**Computed minimum optical phonon frequency, band gap, mean nearest-neighbour distance and maximum zone-centre phonon frequency without LO shift of crystals that contain lithium**

The table below lists the minimum optical phonon frequency, band gap, mean nearest-neighbour distance and maximum zone-centre phonon frequency without LO shift of 12 crystals that contain lithium, calculated with PBEsol in CP2K.

```
crystal   structure  min. optical phonon at Γ (cm⁻¹)  band gap (eV)  mean nearest-neighbour distance (Å)  max. phonon at Γ, no LO shift (cm⁻¹)
CsLiCrO4      F-43m                           −58.72          2.779                                1.931                                   934
Li2Au        I4/mcm                            71.89          0.000                                2.677                                   372
LiGa          Fd-3m                           199.32          0.000                                2.668                                   367
LiGaPd2     Heusler                           148.02          0.000                                2.590                                   423
LiCrO2         R-3m                           232.78          1.216                                2.028                                   561
LiClO4     P4_2/nmc                           −51.69          4.859                                1.587                                  1105
Li2CdPt       F-43m                           137.41          0.000                                2.728                                   376
LiSb2          Cmcm                           −25.16          0.000                                3.011                                   306
Li2InCd       F-43m                           125.22          0.000                                2.890                                   317
LiZnPS4         I-4                            82.45          2.453                                2.154                                   538
Li2SnN2       P-3m1                           242.39          1.677                                2.128                                   554
LiInTeO        Pmm2                            57.91          0.000                                2.292                                   431
```

On the whole, the mean nearest-neighbour distance tends to be smaller where the maximum zone-centre phonon frequency without LO shift is higher. Li2CdPt and LiGa go against this. The maximum zone-centre phonon frequency without LO shift of Li2CdPt is higher (376 cm⁻¹ against 367 cm⁻¹), but its mean nearest-neighbour distance is larger than that of LiGa (2.728 Å against 2.668 Å).

To read the phonon table: negative frequencies are imaginary frequencies. When one appears, the structure cannot be stable in this form.